For 10 crystals that contain beryllium, the Poisson's ratio, maximum zone-centre phonon frequency without LO shift and minimum direct gap below were calculated with PBEsol in the unnamed plane-wave code.

| crystal | structure | Poisson's ratio | max. phonon at Γ, no LO shift (cm⁻¹) | minimum direct gap (eV) |
|---|---|---|---|---|
| BeAl2SiN4 | I-42m | 0.2332 | 799.5 | 3.280 |
| Zn3Be2SeS4 | I-4m2 | 0.2802 | 589.6 | 2.714 |
| MgBe4Se4S | Imm2 | 0.2729 | 593.2 | 2.390 |
| ZnBeGe2N4 | I-4 | 0.2442 | 745.9 | 2.379 |
| Na2BeSnS4 | I-4 | 0.3455 | 536.8 | 2.293 |
| Be4CdSe4S | Imm2 | 0.2676 | 589.2 | 2.256 |
| Zn2BeSe2S | P3m1 | 0.2979 | 528.1 | 1.885 |
| KBeN | Cmce | 0.1718 | 892.0 | 1.649 |
| BeCu2SiSeS3 | Cm | 0.3060 | 558.1 | 1.276 |
| BePbN2 | I-42d | 0.2624 | 633.1 | 0.222 |

The Poisson's ratio is highest for Na2BeSnS4 (0.3455) and lowest for KBeN (0.1718). Crystals with a higher Poisson's ratio mostly have a lower maximum zone-centre phonon frequency without LO shift.

One exception: Zn3Be2SeS4 has a higher Poisson's ratio than Be4CdSe4S (0.2802 against 0.2676), while its maximum zone-centre phonon frequency without LO shift is higher (589.6 cm⁻¹ against 589.2 cm⁻¹). The 6 crystals that contain sulfur have a mean Poisson's ratio of 0.2950, the others one of 0.2279.